### Calculated values: band gaps of crystals that contain titanium

In the following table, 9 crystals that contain titanium are compared by their band gaps, as calculated with MS2 in GPAW. The calculations start from structures previously relaxed with PBEsol. The mean atomic mass is not a calculated result but follows directly from the chemical formula.

```
crystal     structure  mean atomic mass (u)  band gap (eV)
ZrTiPb2O6        Pmm2                  64.9           2.39
Sr2TiSnO6      P4/mmm                  43.8           2.37
Ca2TiSnO6      P4/mmm                  34.3           2.31
BaSrTi2O6        Pmm2                  41.7           2.25
Ba2TiSnO6      P4/mmm                  53.7           2.25
TiGe2SnO6      P4/mmm                  40.8           1.67
TiPbTeO2         P4mm                  82.9           0.38
TiCo6SiGe5       P6mm                  61.0           0.00
Ti2O        CdI2 type                  37.2           0.00
```

The band gap shows no steady trend in the series Ca2TiSnO6 2.31 eV, Sr2TiSnO6 2.37 eV, Ba2TiSnO6 2.25 eV, in which only one element changes, moving down its group. No clear relation between the mean atomic mass and the band gap is apparent in this table.